Table of computed minimum direct gap, formation energy and density for crystals of four elements

The table lists the minimum direct gap, formation energy and density of 18 crystals of four elements. We calculate all values with PW91 in SIESTA.

| crystal | structure | minimum direct gap (eV) | formation energy (eV/atom) | density (g/cm³) |
|---|---|---|---|---|
| Si2GeCO8 | C2 | 4.14 | −1.871 | 3.163 |
| Cs2Rb2Se3S3 | Cm | 0.98 | −0.983 | 3.586 |
| LaVN2F2 | Imma | 1.33 | −2.305 | 4.232 |
| ScZnAlO4 | R3m | 3.31 | −2.948 | 4.295 |
| Y2BeAs2Te | P-6m2 | 1.60 | −0.861 | 4.339 |
| Al2GaSb2As | Pm | 0.36 | −0.266 | 4.346 |
| LaCuNCl | R3m | 2.26 | −1.186 | 4.391 |
| LiCr4AsO8 | I-4m2 | 1.11 | −1.989 | 4.562 |
| Y2AlInN4 | P3m1 | 1.11 | −1.173 | 4.873 |
| Sr2ZrTiO6 | P4/mmm | 2.15 | −3.343 | 5.060 |
| ScInCu2O4 | P2/m | 1.25 | −1.773 | 5.289 |
| MgZnGa4O8 | F-43m | 2.69 | −2.002 | 5.404 |
| Sr2HfTiO6 | P4/mmm | 2.15 | −3.416 | 6.230 |
| LiHf2GaO6 | Pmm2 | 1.76 | −2.558 | 6.349 |
| Sr2HfSnO6 | P4/mmm | 2.41 | −2.866 | 6.667 |
| ScAlBi2O6 | R3 | 2.83 | −2.277 | 7.655 |
| BaSrHf2O6 | Fm-3m | 3.58 | −3.589 | 7.753 |
| AlAgPt3O8 | R3m | 1.02 | −0.819 | 8.867 |

The minimum direct gap and the formation energy run in opposite directions: where the minimum direct gap is larger, the formation energy is usually lower. Si2GeCO8 and Sr2ZrTiO6 illustrate a departure: the minimum direct gap is 4.14 eV for Si2GeCO8 and 2.15 eV for Sr2ZrTiO6, but the formation energy of Si2GeCO8 (−1.871 eV/atom) is higher than that of Sr2ZrTiO6 (−3.343 eV/atom). Of all entries, Al2GaSb2As shows the highest formation energy, at −0.266 eV/atom, while BaSrHf2O6 shows the lowest formation energy, at −3.589 eV/atom. Averaged over the 4 crystals that contain strontium, the formation energy is −3.304 eV/atom. The other crystals give a mean of −1.644 eV/atom.

The results do not establish that every crystal here can be made, and some are known only from calculations.